This report covers 13 films with (010) faces. For each of them I calculated the surface energy, band gap and ionisation energy with r2SCAN+D3(BJ) in the unnamed code, and the table gives the values.

\begin{tabular}{lrrrrr}
\hline
crystal & crystal structure & film & surface energy (J/m²) & band gap (eV) & ionisation energy (eV) \\
\hline
In5AsP3N(010) & Imm2 & 6.1 Å & 0.9 & 0.273 & 4.90 \\
Ag2GeTeS2(010) & Imm2 & 17.8 Å & 0.4 & 0.513 & 5.15 \\
Ga3Sb2P(010) & Imm2 & 18.7 Å & 0.7 & 0.531 & 4.71 \\
GaIn2AsP2(010) & Cc & 6.2 Å & 0.9 & 0.758 & 5.44 \\
BaSe2(010) & C2/c & 4.8 Å & 0.5 & 1.669 & 5.50 \\
Nb2O5(010) & Pmmn & 12.9 Å & 0.9 & 1.737 & 6.08 \\
Zn2SiO4(010) & Pbam & 4.7 Å & 1.5 & 2.155 & 5.23 \\
Ba3MoO6(010) & C2/m & 6.0 Å & 0.7 & 2.923 & 4.33 \\
SiGeO4(010) & Cmmm & 15.3 Å & 1.5 & 3.123 & 8.01 \\
NbAlO4(010) & Pbcn & 16.9 Å & 1.5 & 3.131 & 7.11 \\
LaSbO4(010) & Pbcn & 12.9 Å & 1.2 & 3.496 & 5.46 \\
YTaO4(010) & P2/c & 16.6 Å & 1.0 & 4.667 & 7.89 \\
KNa2Cl3(010) & Immm & 14.8 Å & 0.2 & 5.785 & 6.71 \\
\hline
\end{tabular}

On the whole, a higher ionisation energy is mostly found in the crystals whose band gap is larger. The trend does not hold for Ba3MoO6(010) and GaIn2AsP2(010). Although the band gap of Ba3MoO6(010) is larger (2.923 eV compared with 0.758 eV), its ionisation energy of 4.33 eV is lower than the 5.44 eV of GaIn2AsP2(010). KNa2Cl3(010) comes out with the largest band gap in the table, 5.785 eV, while the smallest band gap, 0.273 eV, belongs to In5AsP3N(010). The mean band gap differs between the two groups, at 0.521 eV for the 3 crystals that contain phosphorus and 2.920 eV for all others.